Calculated maximum zone-centre phonon frequency without LO shift, band gap and formation energy of crystals that contain zirconium

We calculated the maximum zone-centre phonon frequency without LO shift, band gap and formation energy of 8 crystals that contain zirconium with PBE, using VASP, and collect the results in the table below.

| crystal | structure | max. phonon at Γ, no LO shift (cm⁻¹) | band gap (eV) | formation energy (eV/atom) |
|---|---|---|---|---|
| ZrNb2 | Fmmm | 190.76 | 0.0 | 0.08 |
| ZrMoCN | R3m | 618.84 | 0.0 | −0.74 |
| BaZrFe4P4 | C2/m | 426.63 | 0.0 | −0.69 |
| SrZrN2 | R-3m | 572.61 | 0.3 | −1.33 |
| ZrWGe | P3m1 | 265.68 | 0.0 | 0.12 |
| ZrHfGe2 | P4/mmm | 242.88 | 0.0 | −0.67 |
| ZrGe2SnO6 | P4/mmm | 819.30 | 1.5 | −1.55 |
| ZrHfPb2O6 | Cm | 695.57 | 3.1 | −2.55 |

With a maximum zone-centre phonon frequency without LO shift of 819.30 cm⁻¹, ZrGe2SnO6 stands at the upper end of the range, while ZrNb2, at 190.76 cm⁻¹, marks the lower end. The maximum zone-centre phonon frequency without LO shift and the formation energy are inversely correlated: where the maximum zone-centre phonon frequency without LO shift is higher, the formation energy is usually lower. Comparing ZrMoCN and SrZrN2 shows a deviation from this behaviour, since ZrMoCN combines a higher maximum zone-centre phonon frequency without LO shift (618.84 cm⁻¹ against 572.61 cm⁻¹) with a formation energy that is higher (−0.74 eV/atom against −1.33 eV/atom).